Density, volume per atom and formation energy of crystals of space group R3m

Listed below are the density, volume per atom and formation energy of 18 crystals of space group R3m, as calculated with MACE-MPA-0 in MACE. Of the listed quantities, only the mean atomic mass is not a calculated result, since the formula fixes it.

```
crystal      density (g/cm³)  mean atomic mass (u)  volume per atom (Å³)  formation energy (eV/atom)
Tl3AsS3                 6.48                 112.0                 28.73                     −0.3190
CsLiNb2O6               4.85                  42.2                 14.44                     −2.4473
ZrSi2GeO8               2.24                  29.0                 21.47                     −2.6663
ZnPbSeS                 5.44                  95.9                 29.25                     −0.5259
Ba4GeTe4Se              5.11                 121.1                 39.34                     −1.4321
AlGaIn2As4              4.90                  78.3                 26.54                     −0.2998
Lu2GaPt8Sb             15.93                 175.2                 18.27                     −0.6980
MgCuO2                  4.15                  30.0                 11.98                     −1.6317
Ni2PdPt                12.89                 104.7                 13.49                      0.0255
MgGeSeC                 3.85                  47.0                 20.26                      0.2653
Ge2Sn3C3                6.30                  67.2                 17.71                      0.6544
GaInAs2                 5.17                  83.6                 26.83                     −0.2688
LiBTe2                  4.82                  68.2                 23.49                      0.0377
Al2B2Sb2AsP             4.31                  53.1                 20.46                     −0.0216
Sc2GaPt8Sb             14.23                 153.5                 17.91                     −0.5903
YTaNi2Sn2               8.81                 104.1                 19.62                     −0.4143
Ti3NbCo8                7.79                  59.0                 12.58                     −0.2697
MnZnSe2                 4.64                  69.6                 24.92                     −0.5710
```

On the whole, density follows mean atomic mass: where the mean atomic mass is higher, the density tends to be higher. For Ba4GeTe4Se and Ti3NbCo8 the tendency is reversed: mean atomic mass 121.1 u against 59.0 u, density 5.11 g/cm³ against 7.79 g/cm³, so Ba4GeTe4Se has the higher mean atomic mass but the lower density. More room per atom makes Ba4GeTe4Se less dense than Ti3NbCo8, despite its heavier atoms. The volume per atom is 39.34 Å³ for Ba4GeTe4Se and 12.58 Å³ for Ti3NbCo8. A mean density of 14.35 g/cm³ is found for the 3 crystals that contain platinum, and one of 5.26 g/cm³ for all others.